### Formation energy and Young's modulus of crystals of space group Cm

This table contains 15 crystals of space group Cm. Their formation energy and Young's modulus were computed with MACE-MPA-0 in MACE.

```
crystal	formation energy (eV/atom)	Young's modulus (GPa)
Y3Sc2AlN6	-1.595	222
YAlGaN3	-1.162	170
Al5AsP2N2	-0.746	120
InB5N6	-0.742	276
Co5Ir3Si8	-0.581	207
TaNbAs4	-0.513	202
Al2CoPd6	-0.464	124
Al2B3P3N2	-0.368	91
VW2Si5Ge	-0.311	381
TiMoH	-0.189	168
Ga3InSb4	-0.146	61
Si18GeSn	0.034	114
Si8GeSnPb2	0.223	71
Si5Ge3C2	0.224	95
Si5GePb2	0.271	43
```

The formation energy ranges from -1.595 eV/atom for Y3Sc2AlN6 to 0.271 eV/atom for Si5GePb2. Crystals with a higher Young's modulus tend to have a lower formation energy. An exception is formed by VW2Si5Ge and Al5AsP2N2: VW2Si5Ge has the higher Young's modulus (381 GPa against 120 GPa), yet its formation energy is higher (-0.311 eV/atom against -0.746 eV/atom). Nearly equal Young's modulus (170 GPa for YAlGaN3, 168 GPa for TiMoH) does not imply similar formation energy here, as the values of -1.162 eV/atom and -0.189 eV/atom show.